For 10 crystals of space group P4mm that contain oxygen, the lattice parameter a, density and maximum zone-centre phonon frequency without LO shift were calculated with PET-OMAD-S using UPET, and the results are collected in the table below. Unlike the other columns, the mean atomic mass is taken from the formula rather than from the calculations.

| crystal | a (Å) | density (g/cm³) | max. phonon at Γ, no LO shift (cm⁻¹) | mean atomic mass (u) |
|---|---|---|---|---|
| HfPbO3 | 4.09 | 10.259 | 542.6 | 86.7 |
| SnPbO3 | 4.08 | 9.042 | 633.5 | 74.8 |
| WTeO6 | 5.42 | 5.925 | 944.7 | 50.9 |
| ReMoO6 | 5.33 | 5.861 | 956.5 | 47.3 |
| WMoO6 | 5.30 | 5.596 | 996.9 | 47.0 |
| BaTiO3 | 3.96 | 6.081 | 519.6 | 46.6 |
| CoSbO3 | 3.64 | 6.960 | 631.3 | 45.7 |
| BaSrTi2O6 | 3.92 | 5.651 | 743.4 | 41.7 |
| CrMoO6 | 5.05 | 3.724 | 1047.2 | 30.5 |
| CrSO6 | 4.64 | 2.830 | 1230.5 | 22.5 |

The highest maximum zone-centre phonon frequency without LO shift in the table belongs to CrSO6 (1230.5 cm⁻¹). The lowest maximum zone-centre phonon frequency without LO shift belongs to BaTiO3 (519.6 cm⁻¹). Taken as a whole, the table suggests that a lower maximum zone-centre phonon frequency without LO shift usually accompanies a higher density. One departure from the trend involves SnPbO3 and BaTiO3. The density is 9.042 g/cm³ for SnPbO3 and 6.081 g/cm³ for BaTiO3, whereas the maximum zone-centre phonon frequency without LO shift is 633.5 cm⁻¹ and 519.6 cm⁻¹ respectively, so the maximum zone-centre phonon frequency without LO shift of SnPbO3 is higher despite its higher density. Splitting the table, the 3 entries that contain molybdenum average 1000.2 cm⁻¹ in maximum zone-centre phonon frequency without LO shift, compared with 749.4 cm⁻¹ for the others.